The table below lists longitudinal speed of sound, elastic constant C12 and isotopically pure lattice thermal conductivity at 300 K for 9 crystals that contain indium, all calculated with PET-OMAD-S in UPET.

```
crystal             longitudinal speed of sound (km/s)  C12 (GPa)  lattice thermal conductivity at 300 K, single isotopes (W/(m K))
KInSe2 (I4/mcm)                                    2.9         10                                                               1.7
InAlSb2 (P-4m2)                                    3.9         19                                                              13.2
Ga2In5As7 (R3m)                                    4.0         34                                                              11.4
InBSbP (P3m1)                                      4.9         42                                                              25.3
InAs (zinc blende)                                 4.0         43                                                              21.5
Ga2In5N7 (R3m)                                     5.7         97                                                              44.5
AlIn4N5 (R3m)                                      5.8         99                                                              48.1
Ga3In2N5 (R3m)                                     6.2        100                                                              52.6
Sc3AlInN5 (R3m)                                    8.3        116                                                               9.0
```

The elastic constant C12 and the longitudinal speed of sound tend to go up together: where the elastic constant C12 is higher, the longitudinal speed of sound is mostly higher as well. Look at InAs and InBSbP to see that the rule is not strict: InAs has a higher elastic constant C12 (43 GPa against 42 GPa), but a lower longitudinal speed of sound (4.0 km/s against 4.9 km/s). If we split the table, the 4 crystals that contain nitrogen average 103 GPa in elastic constant C12, the remaining ones 30 GPa. The elastic constant C12 runs from 10 GPa for KInSe2 up to 116 GPa for Sc3AlInN5.